**Results for copper-doped crystals: substitution energy, change in volume per atom and distance to the site's neighbours**

Calculated quantities: substitution energy, change in volume per atom and distance to the site's neighbours. Set: 11 copper-doped crystals. Method: r2SCAN. Program: unnamed code.

```
crystal   crystal structure                                                                defect  substitution energy (eV)  change in volume (%)  mean distance to neighbours (Å)
Co5NiS8               F-43m                                            Cu-doped, cell of 56 atoms                      0.13                 0.442                            2.223
CdS                     R3m  Cu-doped, −0.75% biaxial strain in the (111) plane, cell of 32 atoms                      1.74                -1.448                            2.306
MgGeP2                I-42d                                            Cu-doped, cell of 40 atoms                      1.84                -1.630                            2.331
Rb2MnS2                Ibam                                            Cu-doped, cell of 30 atoms                      1.89                -1.461                            2.378
AlFe3                 Fm-3m                                            Cu-doped, cell of 32 atoms                      0.60                 0.108                            2.482
MnZnNi6              P4/mmm                                            Cu-doped, cell of 32 atoms                      0.70                -0.281                            2.483
FeNi3            Cu3Au type                                            Cu-doped, cell of 32 atoms                      0.47                 0.280                            2.501
NbCr2           cubic Laves                                            Cu-doped, cell of 24 atoms                      0.37                -0.127                            2.505
Ta2Si                I4/mcm                                            Cu-doped, cell of 24 atoms                      1.27                -0.084                            2.600
Zn2CdTe3             P6_3mc                                            Cu-doped, cell of 36 atoms                      1.38                -0.932                            2.604
NbRu3                P4/mmm   Cu-doped, −1.6% biaxial strain in the (001) plane, cell of 32 atoms                      0.05                -0.271                            2.713
```

Of all entries, Cu-doped Rb2MnS2 has the highest substitution energy, 1.89 eV, and Cu-doped NbRu3 the lowest, 0.05 eV. Change in volume per atom and substitution energy tend to move in opposite directions in this table. The tendency does not hold for Cu-doped AlFe3 compared with Cu-doped NbRu3. Although the change in volume per atom of Cu-doped AlFe3 is larger (0.108 % against -0.271 %), its substitution energy, 0.60 eV, is higher than the 0.05 eV of Cu-doped NbRu3. Splitting the table into the 3 crystals that contain nickel and the remainder gives mean substitution energies of 0.43 eV and 1.14 eV, respectively. All defects are treated as neutral, with energies given for exchange of atoms with the pure elements.